The table below gives the outward shift of the neighbours, defect formation energy and density of states near the Fermi level of 18 point defects in crystals that contain silicon, calculated with r2SCAN in VASP 6.6.1.

| crystal | crystal structure | defect | mean outward shift of neighbours (Å) | defect formation energy (eV) | DOS within 0.4 eV of the Fermi level (states/eV per atom) |
|---|---|---|---|---|---|
| CoNiPdSi6 | P3m1 | Pd-on-Ni antisite, cell of 36 atoms | 0.10 | 0.7 | 0.17 |
| Si5Ge2C3 | R3m | Ge-on-Si antisite (site 1 of 5), cell of 30 atoms | 0.08 | 0.6 | 0.16 |
| PdSi | Pnma | Si vacancy, cell of 31 atoms | 0.01 | 0.7 | 0.24 |
| TiTa3Si8 | C222 | Ta vacancy (10-fold site), cell of 23 atoms | -0.07 | 3.3 | 0.26 |
| ZrHf2TiSi8 | C222 | Si vacancy (next to 2 Hf, 9 Si, 1 Ti and 2 Zr), cell of 23 atoms | -0.01 | 2.1 | 0.41 |
| Ca3LaSi8 | P-4m2 | Si vacancy (site 1 of 4), cell of 23 atoms | -0.07 | 0.6 | 0.28 |
| Si4GeSn3 | P-43m | Si-on-Ge antisite, cell of 32 atoms | -0.05 | 0.0 | 0.02 |
| Si7C | P-4m2 | Si-on-C antisite, cell of 32 atoms | 0.28 | -1.7 | 0.04 |
| Si4GeC3 | Amm2 | Ge-on-Si antisite (next to 2 C), cell of 32 atoms | 0.06 | 1.1 | 0.10 |
| TaWMo2Si8 | Pmmm | Ta-on-Si antisite (next to 4 Mo, 5 Si and 1 Ta), cell of 24 atoms | 0.04 | 2.3 | 0.21 |
| NiSi | Pnma | Si-on-Ni antisite, cell of 32 atoms | 0.05 | 2.1 | 0.32 |
| WSi2 | I4/mmm | W vacancy, cell of 26 atoms | -0.03 | 2.6 | 0.15 |
| Si2GeC | R3m | Ge-on-Si antisite (next to 1 C), cell of 28 atoms | 0.04 | 0.6 | 0.08 |
| PdPt3Si3Ge | Pm | Ge vacancy, cell of 31 atoms | -0.04 | 0.5 | 0.23 |
| WSiC2 | P3m1 | Si-on-C antisite (next to 4 Si), cell of 32 atoms | 0.30 | 3.5 | 0.29 |
| Si3GeSnC3 | Cm | Ge vacancy, cell of 31 atoms | -0.18 | 1.9 | 0.10 |
| SrAl2Si2 | P-3m1 | Sr vacancy, cell of 29 atoms | -0.03 | 3.7 | 0.22 |
| MgSi2B2 | Pnnm | Si-on-Mg antisite, cell of 30 atoms | -0.09 | 1.1 | 0.26 |

The largest outward shift of the neighbours belongs to the Si-on-C antisite in WSiC2 (0.30 Å), and the smallest outward shift of the neighbours to the Ge vacancy in Si3GeSnC3 (-0.18 Å). As far as this table shows, the outward shift of the neighbours gives no clear indication of the density of states near the Fermi level. The defects are neutral, and their energies refer to atoms exchanged with the pure elements.